These are calculated values, not measured ones: density, volume per atom and density of states near the Fermi level for 9 crystals that contain tungsten, computed with SOGGA using VASP.

\begin{tabular}{lrrr}
\hline
crystal & density (g/cm³) & volume per atom (Å³) & DOS within 0.2 eV of the Fermi level (states/eV per atom) \\
\hline
Nb5Co4W (P4/mmm) & 10.333 & 14.21 & 1.107 \\
Pt3Ru3W2 (P-6m2) & 18.303 & 14.24 & 0.631 \\
Ru2WMo (P4/mmm) & 13.940 & 14.35 & 0.999 \\
Nb3W (Fm-3m) & 11.431 & 16.80 & 1.049 \\
Ta3W (Fm-3m) & 17.754 & 16.99 & 1.002 \\
V3W (Fm-3m) & 10.307 & 13.56 & 1.337 \\
Pt2WMo (P4/mmm) & 18.693 & 14.88 & 0.833 \\
Ir3Ru3W2 (P-6m2) & 18.555 & 13.96 & 0.500 \\
Rh2WMo (P4/mmm) & 14.145 & 14.25 & 0.468 \\
\hline
\end{tabular}

The density ranges from 10.307 g/cm³ for V3W up to 18.693 g/cm³ for Pt2WMo. There is a tendency for the density to be lower where the density of states near the Fermi level is higher. Compare Pt2WMo with Rh2WMo: at 0.833 states/eV per atom against 0.468 states/eV per atom, the density of states near the Fermi level of Pt2WMo is higher, while its density of 18.693 g/cm³ is higher than the 14.145 g/cm³ of Rh2WMo. Replacing one element by the next one down its group increases the density at each step: V3W 10.307 g/cm³, Nb3W 11.431 g/cm³, Ta3W 17.754 g/cm³.